# Density and volume per atom of crystals of two elements

The table gives calculated values for 13 crystals of two elements. It shows the density and volume per atom. We used LAK in VASP for all of them.

```
crystal,density (g/cm³),volume per atom (Å³)
VB2 (P6/mmm),5.078,7.909
TaC (P-62m),12.895,12.424
Ni5Ge3 (C2/c),8.348,12.714
WO3 (ReO3 type),6.927,13.894
CrMo (CsCl type),8.698,14.121
IrRu (WC type),16.991,14.331
PtRu (P4/mmm),16.430,14.966
RuSi2 (fluorite),5.729,15.193
IrGe (Pnma),13.627,16.137
WMo6 (Fmmm),11.003,16.376
PtS (rock salt),11.418,16.518
LaIr3 (R-3m),15.446,19.232
AgCl (rock salt),5.197,22.898
```

The density does not tell us much about the volume per atom in this table. There is no clear pattern. Density equals mean atomic mass divided by volume per atom. The mass is in u and the volume in Å³. Multiplying by 1.6605 gives g/cm³. The largest volume per atom belongs to AgCl, with 22.898 Å³. The smallest volume per atom belongs to VB2, with 7.909 Å³.